# Overview of mean nearest-neighbour distance, density of states near the Fermi level, work function and surface energy in films that contain tin

The table below lists the mean nearest-neighbour distance, density of states near the Fermi level, work function and surface energy of 13 films that contain tin, all calculated with r2SCAN in the unnamed code.

| crystal | crystal structure | film | mean nearest-neighbour distance (Å) | DOS within 0.2 eV of the Fermi level (states/eV per atom) | work function (eV) | surface energy (J/m²) |
|---|---|---|---|---|---|---|
| Nb2VSn(010) | Ama2 | 11.0 Å | 2.584 | 1.0 | 4.5 | 2.125 |
| Ti3Sn(10-11) | P6_3/mmc | 10.3 Å | 2.762 | 1.2 | 3.5 | 1.984 |
| Nb4Sn3(101) | I4/mmm | 3.5 Å | 2.705 | 0.9 | 3.7 | 1.686 |
| NiRuSiSn(100) | Pmn2_1 | 3.7 Å | 2.351 | 0.6 | 4.7 | 1.358 |
| LaNi2SiSn(100) | I4mm | 4.3 Å | 2.390 | 0.6 | 3.7 | 1.202 |
| RuSn2(100) | I4/mcm | 9.5 Å | 2.670 | 0.7 | 4.4 | 1.155 |
| CoSn2(101) | I4/mcm | 8.2 Å | 2.586 | 0.6 | 4.4 | 0.772 |
| CuAuSn2(11-20) | P312 | 7.3 Å | 2.630 | 0.5 | 4.3 | 0.757 |
| Cu2Sn3(0001) | P6_3/mmc | 6.3 Å | 2.654 | 0.6 | 4.2 | 0.737 |
| NiIrSn4(101) | P4/mmm | 14.5 Å | 2.686 | 0.3 | 4.4 | 0.725 |
| AgSnBi(10-11) | R-3m | 11.5 Å | 2.875 | 0.4 | 4.4 | 0.485 |
| Na6ZnSn2(010) | C2/m | 8.2 Å | 2.903 | 0.4 | 3.2 | 0.468 |
| AuPdSn8(010) | C222 | 11.5 Å | 2.780 | 0.4 | 4.1 | 0.402 |

If you sort by density of states near the Fermi level, Ti3Sn(10-11) comes out on top with 1.2 states/eV per atom, while NiIrSn4(101) sits at the bottom with 0.3 states/eV per atom. As a rule of thumb for this set, the higher the surface energy, the higher the density of states near the Fermi level, with some exceptions. An example that goes the other way: the surface energy of NiRuSiSn(100) (1.358 J/m²) is higher than that of RuSn2(100) (1.155 J/m²), and still NiRuSiSn(100) has a lower density of states near the Fermi level, 0.6 states/eV per atom compared with 0.7 states/eV per atom.